Defect formation energy and gap between filled and empty levels of point defects in crystals that contain sulfur, a worked exercise

For this exercise we take 14 point defects in crystals that contain sulfur and tabulate their defect formation energy and gap between filled and empty levels. Every value was calculated with PBE, using VASP 6.6.1.

```
crystal     crystal structure                                                                          defect  defect formation energy (eV)  gap between filled and empty levels (eV)
WMoS4                       –                                             Mo vacancy, sheet, cell of 35 atoms                           6.8                                     0.228
CdS                  wurtzite      S interstitial, −1.6% biaxial strain in the (0001) plane, cell of 37 atoms                           3.0                                     0.643
Ga2NiS4                     –                                             Ga vacancy, sheet, cell of 27 atoms                           2.7                                     0.000
ZnCdSeS                  Pmm2                                               Cd interstitial, cell of 33 atoms                           2.7                                     0.760
GaInS2                      –                                             Ga vacancy, sheet, cell of 35 atoms                           2.6                                     0.000
Mg3ZnS4                 Pm-3m                                               Zn interstitial, cell of 33 atoms                           2.0                                     0.093
SnPbTeS                   R3m                                             Te-on-Sn antisite, cell of 28 atoms                           1.6                                     0.081
MgZn2SeS2                P3m1                      Se-on-S antisite (next to 3 Mg and 1 Zn), cell of 24 atoms                           0.4                                     1.702
Tl3AsSe2S                  Cm                                              S-on-Se antisite, cell of 28 atoms                           0.0                                     1.014
Cd8TeSe3S4                 Pm                                S-on-Se antisite (site 3 of 3), cell of 32 atoms                           0.0                                     0.157
Cd2SeS                     Pm                                S-on-Se antisite (site 4 of 4), cell of 32 atoms                           0.0                                     0.752
Zn5Se2S3                   Cm                                S-on-Se antisite (site 2 of 2), cell of 30 atoms                          −0.2                                     1.413
AlCuSeS                    Cm  S-on-Se antisite, −2.25% biaxial strain in the (11-20) plane, cell of 36 atoms                          −0.2                                     0.053
GaInS3                    R32                                               Li interstitial, cell of 31 atoms                          −1.1                                     0.000
```

The gap between filled and empty levels does not follow the defect formation energy in any obvious way here. No crystal in the table exceeds the defect formation energy of the Mo vacancy in WMoS4, which is 6.8 eV, and none falls below that of the Li interstitial in GaInS3, which is −1.1 eV. Averaged over the 7 crystals that contain selenium, the defect formation energy comes to 0.4 eV, compared with 2.5 eV for the rest. The defects considered carry no charge, and the energies assume that atoms are exchanged with the pure elements.